Values of density of states near the Fermi level, change in volume per atom and distance to the site's neighbours for point defects in crystals that contain thorium

Each of the 8 point defects in crystals that contain thorium below is given with its density of states near the Fermi level, change in volume per atom and distance to the site's neighbours. These were calculated with r2SCAN in the unnamed code.

```
crystal	crystal structure	defect	DOS within 0.4 eV of the Fermi level (states/eV per atom)	change in volume (%)	mean distance to neighbours (Å)
ThTiB4	Cmmm	12.5% C	0.24	-2.626	1.833
ThBaTe4	C2/m	I-doped, cell of 36 atoms	0.11	0.364	3.315
ThIrSi3	I4mm	6.67% Ga, −2% biaxial strain in the (001) plane	0.35	0.546	2.573
ThCoSi3	I4mm	Al-doped, cell of 25 atoms	0.36	0.828	2.376
ThNi2P2	P4/nmm	12.5% Ba	0.39	1.206	3.174
ThSi2	I4_1/amd	25% La	0.59	1.270	3.192
ThN	rock salt	S-doped, cell of 32 atoms	0.43	2.131	2.739
ThCr2B6	Immm	5.56% F	0.43	2.845	2.097
```

Of these crystals, ThCr2B6 with 5.56% F has the largest change in volume per atom, at 2.845 %. ThTiB4 with 12.5% C has the smallest change in volume per atom, at -2.626 %. A higher density of states near the Fermi level goes with a larger change in volume per atom in most cases here. ThSi2 with 25% La and ThCr2B6 with 5.56% F go against this. The density of states near the Fermi level of ThSi2 with 25% La is higher, 0.59 states/eV per atom against 0.43 states/eV per atom. Yet its change in volume per atom is smaller, 1.270 % against 2.845 %.